This table gives the Fermi velocity and density of states near the Fermi level of 6 crystals with the zinc-blende structure, as obtained from PBEsol calculations carried out in GPAW. The geometries entering these calculations come from a prior relaxation with PBE. The column with the mean atomic mass contains no calculated values. These follow from the formula of each crystal.

| crystal | mean Fermi velocity (×10⁵ m/s) | mean atomic mass (u) | DOS within 0.2 eV of the Fermi level (states/eV per atom) |
|---|---|---|---|
| PtGe | 9.17 | 134 | 0.44 |
| GePb | 7.93 | 140 | 0.19 |
| AgTe | 5.49 | 118 | 0.89 |
| AgSe | 4.86 | 93 | 0.93 |
| NiSi | 8.32 | 43 | 0.49 |
| FeS | 4.02 | 44 | 0.83 |

The Fermi velocity ranges from 4.02 ×10⁵ m/s for FeS to 9.17 ×10⁵ m/s for PtGe. In most cases, a higher Fermi velocity goes together with a lower density of states near the Fermi level. The trend does not hold for PtGe and GePb. Although PtGe has the higher Fermi velocity of the two (9.17 ×10⁵ m/s against 7.93 ×10⁵ m/s), its density of states near the Fermi level is higher than that of GePb (0.44 states/eV per atom against 0.19 states/eV per atom).